## Results: surface energy and mean nearest-neighbour distance of films with (100) faces that contain silicon

Calculated values of surface energy and mean nearest-neighbour distance are given for 15 films with (100) faces that contain silicon. All calculations were carried out in UPET at the PET-OMAD-S level.

| crystal | crystal structure | film | surface energy (J/m²) | mean nearest-neighbour distance (Å) |
|---|---|---|---|---|
| BaMgSi(100) | P4/nmm | 4.6 Å | 0.6 | 2.8354 |
| HfSi(100) | NiAs type | 9.4 Å | 1.8 | 2.6426 |
| WSiGe(100) | C2/m | 4.1 Å | 2.0 | 2.5966 |
| TaSiAs(100) | P4/nmm | 8.8 Å | 2.0 | 2.5705 |
| W2MoSi4Ge2(100) | Fmm2 | 9.2 Å | 2.0 | 2.5513 |
| HfVSi(100) | P4/nmm | 3.6 Å | 2.5 | 2.5122 |
| HfTiSi2(100) | Pmn2_1 | 3.7 Å | 2.1 | 2.4999 |
| ZrTiSi2(100) | Pmn2_1 | 7.4 Å | 2.0 | 2.4979 |
| TiPtSiGe(100) | Pmn2_1 | 7.2 Å | 1.6 | 2.4786 |
| Re2SiGe(100) | P2_1 | 4.8 Å | 1.8 | 2.4488 |
| PtSi(100) | Pnma | 11.2 Å | 1.6 | 2.3932 |
| Co2NiSi6(100) | I4/mmm | 5.6 Å | 1.9 | 2.2783 |
| Si3GeC2(100) | Imm2 | 4.8 Å | 1.8 | 1.9347 |
| SiGeO4(100) | Pmn2_1 | 8.4 Å | 2.2 | 1.7534 |
| SiO2(100) | C222_1 | 4.3 Å | 0.6 | 1.6332 |

The smallest mean nearest-neighbour distance was calculated for SiO2(100), 1.6332 Å, whereas BaMgSi(100) reaches the largest mean nearest-neighbour distance in the set, 2.8354 Å. Within this set, the surface energy cannot be inferred from the mean nearest-neighbour distance in any clear way. For HfVSi(100) and TiPtSiGe(100), the mean nearest-neighbour distances agree closely (2.5122 Å and 2.4786 Å), while the surface energy is 2.5 J/m² for the first and 1.6 J/m² for the second.